### Point defects in crystals that contain platinum: distance to the site's neighbours and density of states near the Fermi level

Using the unnamed code with r2SCAN, we obtained the distance to the site's neighbours and density of states near the Fermi level of 7 point defects in crystals that contain platinum, listed in the table below.

| crystal | crystal structure | defect | mean distance to neighbours (Å) | DOS within 0.4 eV of the Fermi level (states/eV per atom) |
|---|---|---|---|---|
| InPt7 | Fm-3m | Sn-doped, cell of 32 atoms | 2.8140 | 1.0 |
| Mn3Co3Pt2 | P4mm | 12.5% Au | 2.6659 | 0.6 |
| Pt2SiGe | Pm | 12.5% Sb | 2.7860 | 0.3 |
| Pt | fcc | Y-doped, cell of 36 atoms | 2.8253 | 1.3 |
| Al4CuPt3 | R3 | 6.25% Sn | 2.7060 | 0.2 |
| SrPt3P | P4/nmm | Al-doped, cell of 30 atoms | 2.5399 | 0.4 |
| TiPt8 | I4/mmm | 4.17% Au | 2.8117 | 0.8 |

The table shows a tendency for the density of states near the Fermi level to rise along with the distance to the site's neighbours. An exception appears between Pt2SiGe with 12.5% Sb (distance to the site's neighbours 2.7860 Å, density of states near the Fermi level 0.3 states/eV per atom) and Mn3Co3Pt2 with 12.5% Au (distance to the site's neighbours 2.6659 Å, density of states near the Fermi level 0.6 states/eV per atom). The distance to the site's neighbours is larger for Pt2SiGe with 12.5% Sb, but its density of states near the Fermi level is lower. A further exception is Al4CuPt3 with 6.25% Sn: its distance to the site's neighbours of 2.7060 Å is larger than the 2.5399 Å of Al-doped SrPt3P, yet its density of states near the Fermi level (0.2 states/eV per atom) is lower than that of Al-doped SrPt3P (0.4 states/eV per atom). No crystal in the table exceeds the distance to the site's neighbours of Y-doped Pt, and none falls below that of Al-doped SrPt3P.